Results for crystals that contain arsenic, Poisson's ratio and band gap

Here are calculated values for 15 crystals that contain arsenic, covering Poisson's ratio and band gap, obtained with PBEsol using GPAW.

| crystal | structure | Poisson's ratio | band gap (eV) |
|---|---|---|---|
| In2AsN | P-4m2 | 0.3532 | 0.00 |
| Zn2Si2As3P | C2 | 0.2544 | 1.03 |
| CdSnAs2 | P-4m2 | 0.3267 | 0.00 |
| Al3Sb2As | Cmcm | 0.3560 | 0.00 |
| OsAs2 | Pnnm | 0.2181 | 0.66 |
| In3AgAs2Te2 | P-4m2 | 0.3353 | 0.00 |
| In2SbAs | P-4m2 | 0.3035 | 0.00 |
| KSnAs | P6_3mc | 0.2429 | 0.42 |
| AlAs | NiAs type | 0.3171 | 0.00 |
| GaAs | wurtzite | 0.2571 | 0.39 |
| Ga4SbAs3 | P-43m | 0.2578 | 0.00 |
| Al3AsP2 | Cc | 0.2750 | 1.38 |
| AlIn2SbAs2 | Imm2 | 0.2814 | 0.00 |
| AlIn2SbAs2 | P3m1 | 0.2967 | 0.00 |
| AlAs | Pa-3 | 0.2559 | 0.34 |

Looking at the Poisson's ratio, the extremes are Al3Sb2As at 0.3560 and OsAs2 at 0.2181. As a rough rule in this table, the Poisson's ratio is lower for crystals whose band gap is larger, although not every pair follows it. The trend breaks for Al3AsP2 relative to KSnAs, where a larger band gap (1.38 eV rather than 0.42 eV) comes with a Poisson's ratio that is higher, namely 0.2750 rather than 0.2429. The 5 crystals that contain indium have a mean Poisson's ratio of 0.3140, against 0.2761 for the rest.